## Crystals of space group Amm2 and their calculated Poisson's ratio, transverse speed of sound, longitudinal speed of sound and Young's modulus

Below, Poisson's ratio, transverse speed of sound, longitudinal speed of sound and Young's modulus for 18 crystals of space group Amm2. All of it was calculated in MACE at the MACE-MPA-0 level.

```
crystal       Poisson's ratio  transverse speed of sound (km/s)  longitudinal speed of sound (km/s)  Young's modulus (GPa)
Li2TaNbO6               0.380                               2.0                               4.446                   45.9
Ta3Nb3Zn4               0.369                               2.1                               4.541                  126.1
Ag3Ru3Mo2               0.359                               2.1                               4.466                  129.1
TiNi5Si2B               0.355                               3.0                               6.227                  162.8
TiCrH                   0.337                               3.2                               6.385                  151.0
La3Rh3SnSb2             0.335                               2.0                               3.979                   90.4
Ta2Nb3C2N3              0.328                               3.5                               6.951                  342.9
Sc2ZrRu3P3              0.315                               3.5                               6.726                  225.3
Hf2Ta3N5                0.309                               3.2                               6.124                  389.4
BaSrTa2O6               0.307                               2.6                               4.850                  140.1
Hf2InTlO6               0.302                               1.9                               3.547                   57.8
Ga12Co3Ir               0.285                               2.6                               4.702                  131.6
Zr3Ta3Mo2Si4            0.280                               3.2                               5.786                  243.2
Ba2SiGe                 0.269                               1.8                               3.272                   41.1
Cs2Y2Hg2SeS5            0.268                               1.7                               3.053                   36.6
Sc3Ta3Al2N2             0.264                               2.8                               4.972                  159.8
Cs2Y2Hg2Se5S            0.250                               1.6                               2.809                   35.8
W4Si7Ge                 0.232                               4.3                               7.358                  471.9
```

W4Si7Ge has the highest Young's modulus in the table, 471.9 GPa, while Cs2Y2Hg2Se5S has the lowest, 35.8 GPa. Sort by transverse speed of sound and the Young's modulus mostly climbs along, though a few crystals step out of line.

Sc2ZrRu3P3 breaks this: its transverse speed of sound is higher than that of Hf2Ta3N5, 3.5 km/s against 3.2 km/s, yet its Young's modulus is lower, 225.3 GPa against 389.4 GPa. Compare TiCrH with TiNi5Si2B as well. The transverse speed of sound is higher for TiCrH, 3.2 km/s against 3.0 km/s, yet the Young's modulus of TiCrH is lower: 151.0 GPa against 162.8 GPa for TiNi5Si2B. Averaged over the 3 crystals that contain nitrogen, the Young's modulus is 297.4 GPa, against 139.2 GPa for the rest.